Density of states near the Fermi level, density and Fermi velocity of crystals that contain tantalum

We ran LDA calculations in Quantum ESPRESSO on 13 crystals that contain tantalum, and what you see in the table are the resulting density of states near the Fermi level, density and Fermi velocity.

| crystal | DOS within 0.2 eV of the Fermi level (states/eV per atom) | density (g/cm³) | mean Fermi velocity (×10⁵ m/s) |
|---|---|---|---|
| TaAl (P-3m1) | 0.60 | 10.46 | 4.234 |
| TaSi (I-4m2) | 0.51 | 10.80 | 6.060 |
| TaW2 (Fmmm) | 0.43 | 19.12 | 8.250 |
| TaAlCoIr (P4mm) | 0.59 | 14.44 | 4.653 |
| TaW3 (Fm-3m) | 0.38 | 19.32 | 8.028 |
| TaC (WC type) | 0.78 | 14.43 | 3.859 |
| TaB2 (P6/mmm) | 0.32 | 12.64 | 9.054 |
| TaNi2Pb (Heusler) | 0.46 | 14.50 | 4.723 |
| TaRu3 (Cu3Au type) | 1.06 | 14.33 | 5.058 |
| TaAu2 (I4/mmm) | 0.68 | 19.19 | 3.914 |
| HfTaC2 (P4/mmm) | 0.27 | 14.09 | 7.896 |
| TaNbSi (P3m1) | 0.48 | 9.94 | 5.586 |
| TaNbC2 (P-6m2) | 0.42 | 11.51 | 6.389 |

Among these crystals, TaRu3 has the highest density of states near the Fermi level, 1.06 states/eV per atom, while HfTaC2 has the lowest, 0.27 states/eV per atom. There's a tendency here in the other direction. Where the Fermi velocity is higher, the density of states near the Fermi level is usually lower. Not every crystal fits, though. TaRu3 has a Fermi velocity of 5.058 ×10⁵ m/s against 4.234 ×10⁵ m/s for TaAl, but its density of states near the Fermi level, at 1.06 states/eV per atom, is higher than the 0.60 states/eV per atom of TaAl.